**Minimum direct gaps for a set of crystals that contain aluminium**

Values of minimum direct gaps for 9 crystals that contain aluminium are given below. They were calculated with SIESTA at the LDA level. Relaxation of the structures was done earlier with PBE+D3(BJ), not with the method used here. The mean atomic mass needs no calculation. It is fixed by the formula.

```
crystal          mean atomic mass (u)  minimum direct gap (eV)
AlIn3N4 (Imm2)                  53.43                     0.20
Al2InBN4 (Amm2)                 29.45                     0.47
Al8Se5S3 (Pm)                   44.18                     1.10
Al6TeSe2S3 (Cm)                 45.30                     1.35
Al2BiPO8 (P222)                 35.16                     1.61
Ga3AlN4 (Imm2)                  36.52                     1.84
AlB7N8 (P-6m2)                  13.42                     2.62
AlB7N8 (Pmm2)                   13.42                     2.69
Al2SbPO8 (P222)                 27.89                     2.84
```

The minimum direct gap and the mean atomic mass tend to move in opposite directions in this table. Al6TeSe2S3 and Al2InBN4 go against this tendency. Al6TeSe2S3 has the larger minimum direct gap of the two (1.35 eV against 0.47 eV). Yet its mean atomic mass is higher: 45.30 u against 29.45 u. Al2SbPO8 and AlIn3N4 mark the two ends of the minimum direct gap range. The value is 2.84 eV for Al2SbPO8 and 0.20 eV for AlIn3N4.